Calculations with PBE0 in the unnamed code yield the minimum direct gaps of 13 crystals that contain oxygen, which the table collects. The structures entering these calculations are those obtained earlier by relaxation with PBEsol. Only the mean atomic mass comes from the formula. It is not an outcome of the calculations.

\begin{tabular}{lrrr}
\hline
crystal & structure & minimum direct gap (eV) & mean atomic mass (u) \\
\hline
TiSiO4 & C2 & 6.180 & 23.3 \\
TiO2 & Pbcn & 5.034 & 26.6 \\
MgZnO2 & P3m1 & 4.224 & 30.4 \\
AlCuO2 & P6\_3/mmc & 4.765 & 30.6 \\
TiGe2O6 & C222 & 6.744 & 32.1 \\
MoO3 & P2\_1/c & 3.238 & 36.0 \\
Ta2NbPO10 & Pmm2 & 3.080 & 46.1 \\
Sr2ScTaO6 & C2/c & 5.828 & 49.7 \\
GaIn3O6 & R3 & 3.736 & 51.0 \\
WO3 & P4/ncc & 2.999 & 58.0 \\
Lu2Sn2O7 & Fd-3m & 5.091 & 63.6 \\
La2O3 & Ia-3 & 5.848 & 65.2 \\
Lu2Hf2O7 & Fd-3m & 4.903 & 74.4 \\
\hline
\end{tabular}

Between mean atomic mass and minimum direct gap, the values in the table reveal no clear connection. The mean minimum direct gap is 5.986 eV for the 3 crystals that contain titanium and 4.371 eV for the others. With 6.744 eV, TiGe2O6 has the largest minimum direct gap of all, while the minimum direct gap of WO3, 2.999 eV, is the smallest in the table.